**Calculated outward shift of the neighbours and maximum shift of a host atom for selenium vacancies**

The table lists outward shift of the neighbours and maximum shift of a host atom for 13 selenium vacancies. All values were calculated with PET-OMat-S+D3(BJ) in UPET.

| crystal | crystal structure | defect | mean outward shift of neighbours (Å) | max. shift of a host atom (Å) |
|---|---|---|---|---|
| AlInSe2 | Cm | Se vacancy (site 1 of 6), cell of 35 atoms | 0.41 | 0.59 |
| HfSe2 | CdI2 type | Se vacancy, cell of 26 atoms | 0.26 | 0.26 |
| ZrHf2Se2S4 | C2/m | Se vacancy, cell of 26 atoms | 0.25 | 0.26 |
| SnSeS | P2_1/m | Se vacancy, cell of 23 atoms | 0.10 | 0.51 |
| Hf4TeSe6S | Pm | Se vacancy (site 1 of 6), cell of 23 atoms | 0.06 | 0.08 |
| Sn3Se4S2 | P3m1 | Se vacancy (site 4 of 4), cell of 35 atoms | 0.01 | 0.64 |
| WSeS | P-6m2 | Se vacancy (site 2 of 2), cell of 35 atoms | -0.07 | 0.07 |
| PtSnSe2S2 | P3m1 | Se vacancy (next to 3 Sn), cell of 23 atoms | -0.13 | 1.18 |
| Bi4Te2Se | R-3m | Se vacancy, cell of 27 atoms | -0.13 | 0.17 |
| Ga2TeSe | P6_3mc | Se vacancy, cell of 31 atoms | -0.14 | 0.44 |
| Bi3TeSe2 | P3m1 | Se vacancy (site 3 of 4), cell of 35 atoms | -0.19 | 0.21 |
| ZnCd3Se2S2 | P3m1 | Se vacancy (next to 4 Cd), cell of 31 atoms | -0.30 | 0.56 |
| Se | P3_221 | Se vacancy, cell of 26 atoms | -0.39 | 0.50 |

At the top of the maximum shift of a host atom range is the Se vacancy in PtSnSe2S2, with 1.18 Å. At the bottom is the Se vacancy in WSeS, with 0.07 Å. No clear trend links the outward shift of the neighbours to the maximum shift of a host atom here. Split the table by whether the crystals contain tin. The 3 that do average 0.78 Å in maximum shift of a host atom. The rest average 0.31 Å.